The table below listed the maximum atomic spin moment, change in volume per atom and distance to the site's neighbours of 7 point defects in crystals that contain germanium, all calculated with r2SCAN in the unnamed code.

| crystal | crystal structure | defect | max. spin moment of an atom (μB) | change in volume (%) | mean distance to neighbours (Å) |
|---|---|---|---|---|---|
| Zn2SiGeAs4 | I-4 | Fe-doped, cell of 32 atoms | 3.313 | -0.39 | 2.402 |
| GeO2 | P3_121 | 16.7% Ni | 2.088 | 0.23 | 1.792 |
| FeGe2 | I4/mcm | As-doped, cell of 24 atoms | 2.103 | 0.43 | 2.926 |
| ZnGeAs2 | I-42d | Nb-doped, cell of 40 atoms | 0.650 | 0.74 | 2.502 |
| Si5GeN8 | Pm | C-doped, cell of 42 atoms | 0.402 | 0.89 | 1.813 |
| Si3GeO8 | C2 | Al-doped, cell of 48 atoms | 0.174 | 1.79 | 1.734 |
| MgGeO3 | R-3 | P-doped, cell of 40 atoms | 0.419 | 4.68 | 2.294 |

At one end of the range stood P-doped MgGeO3, with a change in volume per atom of 4.68 %, the largest change in volume per atom in the table. At the other end stood Fe-doped Zn2SiGeAs4, with -0.39 %. The table showed a tendency for the change in volume per atom to be smaller in crystals whose maximum atomic spin moment was larger. Comparing As-doped FeGe2 with GeO2 with 16.7% Ni gave a counterexample. The maximum atomic spin moment of As-doped FeGe2, 2.103 μB, was larger than that of GeO2 with 16.7% Ni, 2.088 μB, whereas its change in volume per atom, 0.43 %, was larger than the 0.23 % found for GeO2 with 16.7% Ni. The 3 crystals that contain oxygen had a mean change in volume per atom of 2.23 %, against 0.42 % for the rest.